We calculated the density, effective electron mass and elastic constant C13 of 8 crystals of space group P-3m1 with WC in SIESTA 5.4.2 and list the results below.

```
crystal	density (g/cm³)	electron mass (mₑ)	C13 (GPa)
YIn2N3	7.5	0.12	94.9
AlInCu2O4	5.8	0.48	108.4
CaMg2Bi2	5.6	0.04	21.8
ScInCu2O4	5.5	0.47	107.1
Sr3ZrTi2O9	5.2	0.56	111.2
CaMg2Sb2	3.9	0.27	22.6
CaMg2As2	3.4	0.34	27.9
CsLi3S2	1.9	0.39	6.3
```

Ordered by elastic constant C13, the crystals fall roughly into the same order of effective electron mass. The trend does not hold for YIn2N3 relative to CsLi3S2. The elastic constant C13 is higher for YIn2N3 (94.9 GPa) than for CsLi3S2 (6.3 GPa), while the effective electron mass is smaller for YIn2N3 (0.12 mₑ) than for CsLi3S2 (0.39 mₑ). Sr3ZrTi2O9 has the highest elastic constant C13 in the table, at 111.2 GPa, and CsLi3S2 the lowest, at 6.3 GPa.